### Computed values for crystals that contain germanium: density of states near the Fermi level and formation energy

Calculated with r2SCAN in GPAW, the density of states near the Fermi level and formation energy of 19 crystals that contain germanium are set out below. The column of mean atomic mass follows directly from each formula rather than from the calculations.

<table>
<tr><th>crystal</th><th>structure</th><th>DOS within 0.2 eV of the Fermi level (states/eV per atom)</th><th>mean atomic mass (u)</th><th>formation energy (eV/atom)</th></tr>
<tr><td>Si3GeC2</td><td>P3m1</td><td>0.158</td><td>30.15</td><td>0.21</td></tr>
<tr><td>NbSiGeO6</td><td>P2</td><td>0.248</td><td>32.18</td><td>−2.27</td></tr>
<tr><td>V3GeSnC3</td><td>Pmm2</td><td>0.505</td><td>47.52</td><td>0.37</td></tr>
<tr><td>Si2Ge3C</td><td>P3m1</td><td>0.097</td><td>47.68</td><td>0.41</td></tr>
<tr><td>TiVSi2Ge2</td><td>F222</td><td>0.342</td><td>50.04</td><td>−0.33</td></tr>
<tr><td>ZrTiSiGe</td><td>Pmmm</td><td>0.452</td><td>59.95</td><td>−0.53</td></tr>
<tr><td>Ba2CdGeO5</td><td>Pmm2</td><td>0.148</td><td>59.97</td><td>−2.01</td></tr>
<tr><td>Ge7C</td><td>P-43m</td><td>0.070</td><td>65.05</td><td>0.31</td></tr>
<tr><td>ZnCu2Ge</td><td>Heusler</td><td>0.306</td><td>66.28</td><td>0.13</td></tr>
<tr><td>Pd2SiGe</td><td>P2_1/m</td><td>0.277</td><td>78.39</td><td>−0.46</td></tr>
<tr><td>V4GeSn3</td><td>Cm</td><td>0.814</td><td>79.07</td><td>0.31</td></tr>
<tr><td>Ni3PtGe4</td><td>Pm</td><td>0.312</td><td>82.71</td><td>−0.32</td></tr>
<tr><td>Cs4Ge3S3</td><td>Fmm2</td><td>0.263</td><td>84.57</td><td>−0.68</td></tr>
<tr><td>RhGe</td><td>CsCl type</td><td>1.082</td><td>87.77</td><td>−0.25</td></tr>
<tr><td>TaSiGe</td><td>Fdd2</td><td>0.247</td><td>93.89</td><td>−0.27</td></tr>
<tr><td>Co2ReGe</td><td>Heusler</td><td>0.344</td><td>94.18</td><td>0.23</td></tr>
<tr><td>Cu2GeTe3</td><td>Imm2</td><td>0.156</td><td>97.09</td><td>−0.13</td></tr>
<tr><td>SrPtGe3</td><td>I4mm</td><td>0.321</td><td>100.12</td><td>−0.66</td></tr>
<tr><td>Ge5Sn2Pb</td><td>P3m1</td><td>0.202</td><td>100.97</td><td>0.16</td></tr>
</table>

In this table the mean atomic mass and the density of states near the Fermi level show no clear relation. At 1.082 states/eV per atom, the density of states near the Fermi level of RhGe is the highest in the table. The density of states near the Fermi level of Ge7C, at 0.070 states/eV per atom, is the lowest.